VASP 6.6.1 calculations at the HSEsol level gave the band gaps of 8 crystals that contain hafnium shown in the table. The calculations used crystal structures relaxed with PBE. The mean atomic mass given in the table is obtained from the formula, not from the calculations.

\begin{tabular}{lrr}
\hline
crystal & mean atomic mass (u) & band gap (eV) \\
\hline
ZrHfGe2O8 (Pmmm) & 45.25 & 2.5 \\
ZrHfSn2O8 (Pmmm) & 52.93 & 3.3 \\
HfTi3O8 (Cmmm) & 37.51 & 3.3 \\
ZrHfSi2O8 (Pmmm) & 37.82 & 3.4 \\
Hf6SiSnO16 (C2/m) & 61.40 & 4.1 \\
BaSrHf2O6 (Fm-3m) & 67.79 & 5.0 \\
Rb2HfCl6 (Fm-3m) & 62.46 & 5.4 \\
ZrHf3O8 (Amm2) & 62.89 & 5.9 \\
\hline
\end{tabular}

The mean atomic mass and the band gap tend to increase together: crystals with a higher mean atomic mass mostly have a larger band gap. This does not hold for ZrHfGe2O8 and HfTi3O8: ZrHfGe2O8 has the higher mean atomic mass of the two, 45.25 u compared with 37.51 u, while its band gap of 2.5 eV is smaller than the 3.3 eV of HfTi3O8. The band gap does not change monotonically along ZrHfSi2O8 3.4 eV, ZrHfGe2O8 2.5 eV, ZrHfSn2O8 3.3 eV, although only one element is replaced by the members of its group.